We calculated the surface energy, electron affinity, minimum direct gap and ionisation energy of 10 films with (110) faces with PBEsol, using the unnamed code. The values are collected below.

| crystal | crystal structure | film | surface energy (J/m²) | electron affinity (eV) | minimum direct gap (eV) | ionisation energy (eV) |
|---|---|---|---|---|---|---|
| HfO2(110) | Pca2_1 | 10.9 Å | 1.64 | 1.8 | 4.00 | 5.695 |
| PaYO4(110) | I4_1/amd | 5.7 Å | 1.39 | 1.7 | 2.93 | 4.639 |
| Sc2Si2O7(110) | C2/m | 15.2 Å | 0.96 | 3.1 | 4.21 | 7.215 |
| SnPbO3(110) | Cmcm | 9.3 Å | 0.86 | 3.9 | 1.62 | 5.499 |
| LaH3(110) | Fm-3m | 7.8 Å | 0.84 | 1.9 | 0.90 | 2.757 |
| Sr2MgSb2(110) | Cmc2_1 | 9.2 Å | 0.83 | 2.3 | 0.79 | 3.125 |
| CdGeAs2(110) | I-42d | 16.8 Å | 0.58 | 4.4 | 0.52 | 4.944 |
| ZnBeTe2(110) | I-42d | 4.1 Å | 0.34 | 3.0 | 2.61 | 5.550 |
| ZnTe(110) | zinc blende | 17.3 Å | 0.34 | 3.6 | 1.56 | 5.126 |
| CuCl(110) | zinc blende | 7.5 Å | 0.04 | 3.8 | 1.47 | 5.266 |

The ionisation energy mostly follows the minimum direct gap. A crystal whose minimum direct gap is larger usually also has a higher ionisation energy. An exception appears with PaYO4(110), whose minimum direct gap of 2.93 eV exceeds that of CuCl(110) (1.47 eV). Its ionisation energy, 4.639 eV, is nevertheless lower than that of CuCl(110), 5.266 eV. Among the 4 crystals that contain oxygen, the ionisation energy averages 5.762 eV. The other crystals average 4.461 eV.